# Crystals of space group I4/mmm that contain silicon: calculated formation energy and maximum atomic spin moment

I ran PBEsol calculations in VASP 6.6.1 for 9 crystals of space group I4/mmm that contain silicon, and the table gives the formation energy and maximum atomic spin moment that came out of them.

```
crystal   formation energy (eV/atom)  max. spin moment of an atom (μB)
FeSiGe                        -0.309                              0.11
ThCr2Si2                      -0.470                              2.18
YMn2Si2                       -0.679                              1.79
ThMn2Si2                      -0.652                              1.77
NdPt2Si2                      -1.042                              3.00
NdNi2Si2                      -0.812                              2.93
CeRu2Si2                      -0.869                              0.23
EuPd2Si2                      -0.912                              6.42
GdPt2Si2                      -1.084                              6.79
```

Of all the crystals here, FeSiGe has the highest formation energy (-0.309 eV/atom), while GdPt2Si2 has the lowest (-1.084 eV/atom). On the whole, the maximum atomic spin moment is smaller where the formation energy is higher, though not in every case. ThCr2Si2 and CeRu2Si2 go against this: with -0.470 eV/atom against -0.869 eV/atom, ThCr2Si2 has the higher formation energy, while its maximum atomic spin moment (2.18 μB) is larger than that of CeRu2Si2 (0.23 μB).